The minimum direct gaps of crystals that contain silicon

We look at the minimum direct gaps of 19 crystals that contain silicon. The numbers are calculated, not measured. The method is HSE06@PBE, and the program is GPAW. Structure relaxation was done separately, with PBE. Unlike the other columns, the mean atomic mass is not computed. It is taken from the formula.

| crystal | mean atomic mass (u) | minimum direct gap (eV) |
|---|---|---|
| ZrPtSi (half-Heusler) | 104.8 | 2.39 |
| Au2SiS3 (Cc) | 86.4 | 2.21 |
| Si7Ge4Sn3 (Cm) | 60.2 | 0.90 |
| Si3Ge2Sn (Imm2) | 58.0 | 0.79 |
| Hf3Si3N8 (Imm2) | 52.3 | 2.52 |
| BaAlSiH (P3m1) | 48.4 | 1.54 |
| SiSn3O8 (R-3) | 42.7 | 2.61 |
| HfSi2SnO8 (P3) | 40.1 | 5.16 |
| Si7Sn (Pm) | 39.4 | 0.79 |
| HfSi3O8 (P2/m) | 32.6 | 3.65 |
| Si9Ge (Cm) | 32.5 | 1.52 |
| SiAs2O5 (Cmc2_1) | 32.2 | 4.31 |
| Si2GeSnO8 (P3) | 31.3 | 4.58 |
| AlAgSi2N4 (I-4) | 30.9 | 3.91 |
| ZrSiO4 (P-42_1m) | 30.6 | 4.76 |
| SiGeO4 (Cc) | 27.5 | 6.22 |
| Mg4SiGeO8 (C2/m) | 23.3 | 5.03 |
| Al2SiO5 (Pnnm) | 20.3 | 6.67 |
| Si2N2O (Cmc2_1) | 20.0 | 6.40 |

Look at the mean atomic mass and the minimum direct gap side by side. Where the mean atomic mass is higher, the minimum direct gap is mostly smaller. An exception appears with ZrPtSi and Si7Sn. Of the two, ZrPtSi has the higher mean atomic mass: 104.8 u versus 39.4 u. Its minimum direct gap, however, is larger: 2.39 eV versus 0.79 eV. We see the same break with HfSi2SnO8 and AlAgSi2N4. For HfSi2SnO8, the mean atomic mass is 40.1 u. For AlAgSi2N4, it is 30.9 u. So HfSi2SnO8 has the higher mean atomic mass of the two. Still, its minimum direct gap is larger: 5.16 eV for HfSi2SnO8 and 3.91 eV for AlAgSi2N4. The mean atomic mass of Si9Ge is 32.5 u, and that of SiAs2O5 is 32.2 u. These are close. The minimum direct gap is not: 1.52 eV for Si9Ge, 4.31 eV for SiAs2O5.